For 10 crystals with the fcc structure, the lattice parameter a and density were calculated with PBEsol+D4 in the unnamed code and collected in the table below.

| crystal | a (Å) | density (g/cm³) |
|---|---|---|
| Cu | 3.53 | 9.6 |
| Pd | 3.86 | 12.3 |
| Al | 3.99 | 2.8 |
| Pb | 4.89 | 11.8 |
| Ag | 4.02 | 11.1 |
| Rh | 3.76 | 12.9 |
| Hf | 4.41 | 13.8 |
| Pt | 3.90 | 21.9 |
| Ni | 3.44 | 9.5 |
| Ir | 3.81 | 23.1 |

The density was highest for Ir and lowest for Al, with values of 23.1 g/cm³ and 2.8 g/cm³. Knowing the lattice parameter a of a crystal here gave no clear indication of its density. A close match in lattice parameter a (3.86 Å for Pd, 3.90 Å for Pt) did not carry over to the density, which was 12.3 g/cm³ and 21.9 g/cm³ respectively.